## Calculated formation energy, volume per atom and net spin moment per atom of crystals that contain nickel

For 12 crystals that contain nickel, the table gives the formation energy, volume per atom and net spin moment per atom as calculated with PBEsol in the unnamed plane-wave code. The mean atomic mass requires no calculation beyond the formula. Whether every crystal listed here can be made is not determined by these calculations, and some are known only as calculated structures.

```
crystal       structure  formation energy (eV/atom)  mean atomic mass (u)  volume per atom (Å³)  net moment per atom (μB)
Co10NiPt5            Pm                      -0.049                   101                 12.05                      1.28
GdNi5            P6/mmm                      -0.312                    75                 13.11                      1.38
ZrHfCo4Ni4         Cmmm                      -0.094                    74                 12.90                      0.61
InNi4             P-6m2                       0.283                    70                 12.61                      0.37
YCoNi              Imma                      -0.301                    69                 14.63                      0.28
Fe3CoNiPd          Amm2                       0.021                    65                 11.62                      1.73
Co3Ni3Ru            R3m                       0.096                    65                 10.93                      0.88
Co5Ni3Ge4          Pmm2                      -0.228                    63                 11.22                      0.07
FeCo3Ni3            R3m                       0.023                    58                 10.50                      1.30
Fe5Co2Ni3          P2/m                      -0.005                    57                 10.77                      1.73
Mg2MnNi4RhC2     I4/mmm                      -0.163                    47                 11.19                      0.15
FeNiB              Ima2                      -0.302                    42                  8.62                      0.69
```

In most cases, a crystal whose mean atomic mass is higher also has a larger volume per atom. An exception: Co10NiPt5, with a higher mean atomic mass than YCoNi (101 u against 69 u), has a volume per atom of 12.05 Å³, which is smaller than the 14.63 Å³ of YCoNi. Likewise, FeCo3Ni3 has a higher mean atomic mass than Mg2MnNi4RhC2 (58 u vs. 47 u) and nevertheless a smaller volume per atom (10.50 Å³ vs. 11.19 Å³). The largest volume per atom belongs to YCoNi (14.63 Å³), the smallest volume per atom to FeNiB (8.62 Å³). Of the crystals in the table, 4 contain iron. Their mean volume per atom is 10.38 Å³, against 12.33 Å³ for the remaining ones.